**Computed distance to the site's neighbours and change in volume per atom for a set of yttrium-doped crystals that contain silicon**

For 9 yttrium-doped crystals that contain silicon, the distance to the site's neighbours and change in volume per atom were calculated with PBEsol using VASP 6.6.1. The results are given in the table below.

```
crystal	crystal structure	defect	mean distance to neighbours (Å)	change in volume (%)
La2InRu6Si3	Pmm2	Y-doped, cell of 24 atoms	3.424	-1.323
BaSi2	P6/mmm	Y-doped, cell of 36 atoms	3.316	-1.900
SrAg2Si2	I4/mmm	Y-doped, cell of 25 atoms	3.287	-1.916
CaMgSi	Pnma	Y-doped, cell of 24 atoms	3.218	-0.844
CaSi2	R-3m	Y-doped, cell of 36 atoms	3.025	-0.693
La2Ti2SiO9	C2/m	Y-doped, cell of 28 atoms	2.400	-2.207
Sc2Si2O7	C2/m	Y-doped, cell of 33 atoms	2.275	1.504
Hf2Si3C5	P3m1	Y-doped, cell of 40 atoms	2.243	0.989
NbSi3C4	P3m1	Y-doped, cell of 32 atoms	2.239	2.045
```

When the crystals were compared pairwise, the one with the larger change in volume per atom usually had the smaller distance to the site's neighbours. An exception was Y-doped La2InRu6Si3, whose change in volume per atom of -1.323 % exceeded the -2.207 % of Y-doped La2Ti2SiO9, while its distance to the site's neighbours of 3.424 Å was larger than the 2.400 Å of Y-doped La2Ti2SiO9. The change in volume per atom ranged from -2.207 % for Y-doped La2Ti2SiO9 to 2.045 % for Y-doped NbSi3C4.